This log entry collects the band gaps of 13 crystals that contain tin, calculated at the G0W0@PBE level in VASP. Structures were relaxed beforehand with PBEsol. The mean atomic mass follows from the formula alone and is not an output of the runs.

| crystal | structure | mean atomic mass (u) | band gap (eV) |
|---|---|---|---|
| ZrPdSn | half-Heusler | 105 | 0.7 |
| Si7Sn | I-42m | 39 | 0.9 |
| CaSnS2 | R-3m | 56 | 1.8 |
| ZrTiSn2O6 | I4mm | 47 | 2.1 |
| TiSnO3 | P4mm | 43 | 2.4 |
| HfSn3O8 | P-42m | 55 | 2.9 |
| SiGe2SnO8 | Pm | 35 | 3.7 |
| TiSnO4 | I-4m2 | 38 | 4.1 |
| Rb2SnBr2Cl4 | I4/mmm | 66 | 4.2 |
| Ba2SnO4 | I4/mmm | 65 | 4.3 |
| SnSiO4 | I4_1md | 35 | 4.5 |
| HfSnO4 | Pnc2 | 60 | 4.6 |
| Cs2SnF6 | Fm-3m | 55 | 9.6 |

Looking down the band gap column, the values run from 0.7 eV for ZrPdSn to 9.6 eV for Cs2SnF6. Plotted against each other, mean atomic mass and band gap scatter without a clear trend in this set. A pair worth recording: CaSnS2 and Cs2SnF6, nearly matched in mean atomic mass (56 u, 55 u) but clearly apart in band gap (1.8 eV, 9.6 eV). These calculations do not show whether all of these crystals can be made. Some exist only on paper.